The values in the table are computed ones: the density and minimum optical phonon frequency of 9 crystals that contain cadmium, from PBE+D4 runs in CP2K.

| crystal | density (g/cm³) | min. optical phonon at Γ (cm⁻¹) |
|---|---|---|
| CdCl2 (R-3m) | 4.0 | 125.82 |
| Zn3CdS4 (Amm2) | 4.1 | -28.25 |
| Cd2PCl (P3m1) | 4.3 | 30.04 |
| CaCdBr4 (P2/m) | 4.3 | 48.61 |
| CdS (wurtzite) | 4.8 | 37.15 |
| ZnCdSeS (P3m1) | 5.0 | 70.59 |
| Zn3CdSe4 (Amm2) | 5.1 | -42.79 |
| Zn3CdO4 (Amm2) | 5.6 | 54.58 |
| ZnCdO2 (R3m) | 6.1 | 54.67 |

In this table the minimum optical phonon frequency and the density show no clear relation to each other. The minimum optical phonon frequency falls step by step in the series Zn3CdO4 54.58 cm⁻¹, Zn3CdS4 -28.25 cm⁻¹, Zn3CdSe4 -42.79 cm⁻¹, where only one element changes, each time to the one below it in the same group. CdCl2 has the highest minimum optical phonon frequency in the table, at 125.82 cm⁻¹, and Zn3CdSe4 has the lowest minimum optical phonon frequency, at -42.79 cm⁻¹. In the phonon table, a negative frequency stands for an imaginary one. Where one appears, the structure is not stable in this form.